This table covers 11 titanium-doped crystals. Their substitution energy and density of states near the Fermi level were obtained from calculations with r2SCAN in GPAW.

| crystal | crystal structure | defect | substitution energy (eV) | DOS within 0.4 eV of the Fermi level (states/eV per atom) |
|---|---|---|---|---|
| V3Sn | Pm-3n | Ti-doped, cell of 32 atoms | -0.09 | 1.3 |
| VC | rock salt | Ti-doped, cell of 32 atoms | -0.92 | 0.5 |
| Ta2NbIr | Heusler | Ti-doped, cell of 32 atoms | 0.34 | 0.5 |
| TaWMo | I4mm | Ti-doped, cell of 27 atoms | 0.06 | 0.4 |
| Al2GaInSb4 | P222 | Ti-doped, cell of 32 atoms | -0.16 | 0.4 |
| Cu3SbS4 | I-42m | Ti-doped, cell of 32 atoms | -3.56 | 0.4 |
| NbW2Mo2C5 | P3m1 | Ti-doped, cell of 40 atoms | 0.40 | 0.4 |
| TaNb2C3 | P-3m1 | Ti-doped, cell of 24 atoms | -0.89 | 0.3 |
| MgZn2 | cubic Laves | Ti-doped, cell of 24 atoms | -0.19 | 0.3 |
| TaB2 | P6/mmm | Ti-doped, cell of 24 atoms | -1.61 | 0.3 |
| CoSi2 | fluorite | Ti-doped, cell of 24 atoms | 1.49 | 0.3 |

Of all entries, the highest substitution energy belongs to Ti-doped CoSi2 (1.49 eV) and the lowest substitution energy to Ti-doped Cu3SbS4 (-3.56 eV). The density of states near the Fermi level does not follow the substitution energy in any evident manner here.